For this exercise I calculated the mean nearest-neighbour distance and density of 17 crystals that contain selenium with r2SCAN+D3(BJ)-ATM+SOC, running the unnamed code, and collected the results in the table below. The mean atomic mass column is taken from the formula, not from the calculations.

```
crystal         structure  mean atomic mass (u)  mean nearest-neighbour distance (Å)  density (g/cm³)
ZnBeSe2               R3m                    58                               2.2806             4.89
ZnSe          zinc blende                    72                               2.4434             5.34
MoSeS               P-3m1                    69                               2.4655             5.90
MoSeS               P-6m2                    69                               2.4655             5.91
Ga4Te2SeS            P3m1                    81                               2.4812             4.98
H4SeCN2            Pmc2_1                    15                               1.1615             2.17
Bi2Se2S              R-3m                   122                               2.8793             7.20
ZnBeTeSe               P1                    70                               2.3614             5.20
Zn3Be3TeSe5            Cm                    62                               2.3100             5.00
Al4Te2SeS            P3m1                    59                               2.5173             3.60
MoSe2            P6_3/mmc                    85                               2.5271             6.77
InSe             P6_3/mmc                    97                               2.6443             5.39
Sb4Te3Se3            C2/m                   111                               2.8674             6.02
Zn3Be3Te4Se2           P1                    74                               2.3760             5.30
Sb2Se2S              R-3m                    87                               2.8025             5.48
BiSbSe2S             P2/m                   104                               2.8159             6.37
InSe            rock salt                    97                               2.9153             6.49
```

No crystal in the table has a mean nearest-neighbour distance above that of InSe (rock salt) (2.9153 Å) or below that of H4SeCN2 (1.1615 Å). A larger mean nearest-neighbour distance tends to come with a higher mean atomic mass here, although the pattern is not strict. Among the exceptions I count Al4Te2SeS and Zn3Be3Te4Se2. Here the crystal with the larger mean nearest-neighbour distance, Al4Te2SeS (2.5173 Å against 2.3760 Å), has the lower mean atomic mass (59 u against 74 u).